## Computed values: density, lattice parameter a and band gap of crystals of space group I-42m that contain nitrogen

This table holds calculated density, lattice parameter a and band gap for 11 crystals of space group I-42m that contain nitrogen. The method was PBEsol, run in VASP 6.6.1. Unlike the other values, the mean atomic mass is simply worked out from the formula.

| crystal | density (g/cm³) | mean atomic mass (u) | a (Å) | band gap (eV) |
|---|---|---|---|---|
| AlGaIn10N12 | 6.7 | 59 | 4.8858 | 0.00 |
| In4AsPN2 | 6.0 | 74 | 5.4827 | 0.00 |
| Al4Ga4Sb6PN | 4.8 | 73 | 5.8562 | 0.00 |
| Ga4AsPN2 | 5.4 | 52 | 5.0323 | 0.00 |
| In4CN2O | 6.7 | 64 | 4.9915 | 0.00 |
| Al2GaPN4 | 4.0 | 26 | 4.7614 | 0.00 |
| Al4AsPN2 | 3.3 | 30 | 4.9539 | 0.00 |
| CsKY2Cd2N4 | 4.5 | 63 | 5.8978 | 0.22 |
| BaSrTa2N2O4 | 8.4 | 68 | 5.7078 | 0.39 |
| ZnGa2GeN4 | 6.1 | 42 | 4.5193 | 1.66 |
| Al2GaInN4 | 5.2 | 37 | 4.5678 | 1.89 |

Crystals with a larger lattice parameter a tend to have a higher mean atomic mass as well. The rule is not strict. CsKY2Cd2N4 is an exception. Its lattice parameter a is larger than that of In4AsPN2 (5.8978 Å against 5.4827 Å). Yet its mean atomic mass is lower: 63 u against 74 u. The series Al4AsPN2 4.9539 Å, Ga4AsPN2 5.0323 Å, In4AsPN2 5.4827 Å changes one element at a time, down a single group. The lattice parameter a grows steadily along it. Split the table in two. The 6 crystals that contain gallium have a mean lattice parameter a of 4.9371 Å. The others have a mean of 5.4067 Å. Bear in mind that some of these crystals exist only on paper. Calculations of this kind cannot show which ones can be made.